### Crystals of the NiAs type that contain silicon: Young's modulus, lattice parameter a and Poisson's ratio

The table lists 6 crystals of the NiAs type that contain silicon with their Young's modulus, lattice parameter a and Poisson's ratio. Every value comes from my PBEsol calculations in VASP.

```json
[
  {"crystal": "SiC", "Young's modulus (GPa)": 434, "a (Å)": 2.854, "Poisson's ratio": 0.2224},
  {"crystal": "NiSi", "Young's modulus (GPa)": 133, "a (Å)": 3.480, "Poisson's ratio": 0.3775},
  {"crystal": "CoSi", "Young's modulus (GPa)": 130, "a (Å)": 3.342, "Poisson's ratio": 0.3907},
  {"crystal": "TiSi", "Young's modulus (GPa)": 103, "a (Å)": 3.408, "Poisson's ratio": 0.3510},
  {"crystal": "SiSn", "Young's modulus (GPa)": 68, "a (Å)": 3.805, "Poisson's ratio": 0.3387},
  {"crystal": "SiPb", "Young's modulus (GPa)": 50, "a (Å)": 3.887, "Poisson's ratio": 0.3529}
]
```

There is a loose tendency for crystals with a higher Young's modulus to have a smaller lattice parameter a. One case that goes against this is NiSi and CoSi: NiSi has the higher Young's modulus of the two (133 GPa against 130 GPa), yet its lattice parameter a of 3.480 Å is larger than the 3.342 Å of CoSi. The lattice parameter a ranges from 2.854 Å for SiC up to 3.887 Å for SiPb.